**Band gap and volume per atom in a set of crystals that contain tin**

This section reports calculated band gap and volume per atom for 7 crystals that contain tin. All values come from PBE+D3(BJ) calculations carried out in the unnamed plane-wave code.

| crystal | structure | band gap (eV) | volume per atom (Å³) |
|---|---|---|---|
| Sn2SeS3 | Cm | 0.96 | 23.36 |
| HfSn2Se3S3 | P3m1 | 0.63 | 23.75 |
| ZrSn2Se3S3 | P3m1 | 0.57 | 23.74 |
| TiSn2Se3S3 | P3m1 | 0.21 | 22.68 |
| Zr2TaSnSe3S5 | P3m1 | 0.00 | 21.80 |
| WSnSeS3 | P3m1 | 0.00 | 20.16 |
| TaRe2SnSe3S5 | P3m1 | 0.00 | 19.76 |

There is a general tendency for the band gap to be larger where the volume per atom is larger, although the pattern is not strict. HfSn2Se3S3 and Sn2SeS3 illustrate an exception: the volume per atom of HfSn2Se3S3 (23.75 Å³) is larger than that of Sn2SeS3 (23.36 Å³), but the band gap of HfSn2Se3S3 (0.63 eV) is smaller than that of Sn2SeS3 (0.96 eV).